Calculated ionisation energy, surface energy, band gap and electron affinity for films that contain silver

For 8 films that contain silver I calculated the ionisation energy, surface energy, band gap and electron affinity with PBEsol, using Quantum ESPRESSO 7.5, and collected the results below.

| crystal | crystal structure | film | ionisation energy (eV) | surface energy (J/m²) | band gap (eV) | electron affinity (eV) |
|---|---|---|---|---|---|---|
| AgCl(001) | rock salt | 13.6 Å | 5.327 | 0.203 | 0.8 | 4.5 |
| Cs2InAgF6(110) | Fm-3m | 9.6 Å | 6.092 | 0.304 | 2.1 | 4.0 |
| AgHF2(11-20) | R-3m | 3.7 Å | 6.457 | 0.173 | 2.5 | 3.9 |
| LiAg2BrCl2(11-20) | P3m1 | 7.7 Å | 6.212 | 0.124 | 2.1 | 4.1 |
| Ag2IBr(11-20) | R3m | 8.9 Å | 5.890 | 0.074 | 1.7 | 4.2 |
| BaTiAg2Se4(010) | I222 | 7.5 Å | 5.628 | 0.158 | 1.3 | 4.3 |
| InAgS2(110) | I-42d | 8.2 Å | 5.840 | 0.416 | 1.2 | 4.6 |
| AgGaS2(110) | I-42d | 8.0 Å | 5.967 | 0.429 | 1.7 | 4.2 |

Electron affinity and band gap tend to move in opposite directions here. The crystals with a larger electron affinity mostly show a smaller band gap. Compare InAgS2(110) and AgCl(001): InAgS2(110) has an electron affinity of 4.6 eV and AgCl(001) one of 4.5 eV, so InAgS2(110) has the larger electron affinity. Its band gap is larger, though: 1.2 eV for InAgS2(110), 0.8 eV for AgCl(001). AgHF2(11-20) has the largest band gap in the table at 2.5 eV, and AgCl(001) the smallest at 0.8 eV.